Each row gives the ionisation energy, electron affinity and minimum direct gap of one of 7 films that contain barium, as calculated with HSE06 in the unnamed plane-wave code. Relaxation of the structures was done first, with r2SCAN.

| crystal | crystal structure | film | ionisation energy (eV) | electron affinity (eV) | minimum direct gap (eV) |
|---|---|---|---|---|---|
| BaAlGeF(101) | P4/nmm | 7.7 Å | 2.3 | 1.968 | 0.35 |
| Ba2Sr2P2O(100) | I4/mmm | 12.1 Å | 2.4 | 2.084 | 0.38 |
| BaSrSi4(110) | C222_1 | 20.0 Å | 3.4 | 3.150 | 0.40 |
| BaSrCa2Sb2O(100) | I4mm | 4.8 Å | 2.6 | 1.500 | 1.12 |
| BaHfAs2(11-20) | R-3m | 4.0 Å | 4.2 | 2.569 | 1.62 |
| BaMo3Te3(0001) | P6_3/m | 4.6 Å | 5.0 | 3.402 | 1.63 |
| BaTiAg2S4(010) | I222 | 10.5 Å | 6.0 | 4.258 | 1.75 |

Crystals with a higher ionisation energy mostly have a larger minimum direct gap as well. BaSrSi4(110) goes against this: its ionisation energy is higher than that of BaSrCa2Sb2O(100) (3.4 eV against 2.6 eV), yet its minimum direct gap is smaller (0.40 eV against 1.12 eV). For the 3 crystals that contain strontium, the mean minimum direct gap is 0.63 eV, against 1.34 eV for the others. The largest minimum direct gap in the table belongs to BaTiAg2S4(010) (1.75 eV), the smallest to BaAlGeF(101) (0.35 eV).